# A comparison of surface energy, work function and density of states near the Fermi level across films with (100) faces that contain silver

The surface energy, work function and density of states near the Fermi level shown below were computed for 10 films with (100) faces that contain silver using PBEsol in GPAW.

| crystal | crystal structure | film | surface energy (J/m²) | work function (eV) | DOS within 0.2 eV of the Fermi level (states/eV per atom) |
|---|---|---|---|---|---|
| InAgBi(100) | Imm2 | 4.8 Å | 0.5 | 3.99 | 0.321 |
| CaNiAgP2(100) | I-4m2 | 8.1 Å | 0.9 | 3.48 | 0.278 |
| CuAgSn(100) | I4/mmm | 8.2 Å | 1.0 | 4.41 | 0.385 |
| Cu2AgSn(100) | Pmn2_1 | 6.7 Å | 1.0 | 4.64 | 0.381 |
| NiAg2Sn(100) | Pmn2_1 | 6.8 Å | 1.0 | 4.67 | 0.567 |
| Al4Ag(100) | C2/m | 8.2 Å | 1.0 | 4.18 | 0.328 |
| CoAg2Sn(100) | P4/nmm | 4.1 Å | 1.2 | 4.38 | 1.107 |
| NiCu3Ag2(100) | C2/m | 8.0 Å | 1.5 | 4.46 | 0.540 |
| TiAg(100) | P4/nmm | 7.2 Å | 1.9 | 3.71 | 0.921 |
| Hf4CuAg(100) | C2/m | 5.7 Å | 2.8 | 3.94 | 2.395 |

The density of states near the Fermi level ranges from 0.278 states/eV per atom for CaNiAgP2(100) to 2.395 states/eV per atom for Hf4CuAg(100). In most cases, a crystal with a higher density of states near the Fermi level than another also has a higher surface energy. An example of an exception is provided by InAgBi(100) and CaNiAgP2(100). The density of states near the Fermi level is higher for InAgBi(100) (0.321 states/eV per atom) than for CaNiAgP2(100) (0.278 states/eV per atom), but the surface energy is lower for InAgBi(100), at 0.5 J/m² against 0.9 J/m².